# Elastic constant C33, lattice parameter c and volume per atom of crystals of space group P6_3mc that contain sulfur

Using rev-vdW-DF2 in VASP 6.6.1, we obtained the elastic constant C33, lattice parameter c and volume per atom of 6 crystals of space group P6_3mc that contain sulfur. The table shows them.

| crystal | C33 (GPa) | c (Å) | volume per atom (Å³) |
|---|---|---|---|
| PtS2 | 35.70 | 10.47 | 19.18 |
| ZrS2 | 36.60 | 11.76 | 22.72 |
| TiS2 | 41.11 | 11.60 | 19.20 |
| ReTeS | 54.87 | 13.37 | 20.66 |
| WTeS | 60.19 | 13.13 | 21.24 |
| MoTeS | 60.69 | 13.05 | 21.12 |

Lattice parameter c and elastic constant C33 mostly rise together. A larger lattice parameter c usually comes with a higher elastic constant C33. Compare ReTeS with MoTeS. The lattice parameter c of ReTeS is larger, at 13.37 Å against 13.05 Å. But its elastic constant C33 is lower, at 54.87 GPa against 60.69 GPa. MoTeS has the highest elastic constant C33, 60.69 GPa. PtS2 has the lowest elastic constant C33, 35.70 GPa.